Films with (110) faces, work function, mean nearest-neighbour distance and surface energy

The following 6 films with (110) faces are listed with their work function, mean nearest-neighbour distance and surface energy, as calculated in the unnamed code with r2SCAN.

| crystal | crystal structure | film | work function (eV) | mean nearest-neighbour distance (Å) | surface energy (J/m²) |
|---|---|---|---|---|---|
| Al2NiRu(110) | P4/mmm | 6.3 Å | 4.84 | 2.49 | 2.1 |
| MoAs2(110) | C2/m | 6.1 Å | 4.80 | 2.53 | 1.1 |
| TiCu(110) | P4/nmm | 8.8 Å | 4.44 | 2.53 | 2.0 |
| NiW(110) | P4/mmm | 11.2 Å | 4.39 | 2.56 | 3.0 |
| MgNi2Sn(110) | Heusler | 10.8 Å | 4.21 | 2.58 | 1.1 |
| ZrAg5(110) | P4/mmm | 4.1 Å | 3.99 | 2.85 | 1.2 |

Mean nearest-neighbour distance and work function tend to move in opposite directions: where mean nearest-neighbour distance is larger, work function is mostly smaller. Of the crystals listed, ZrAg5(110) has the largest mean nearest-neighbour distance and Al2NiRu(110) the smallest.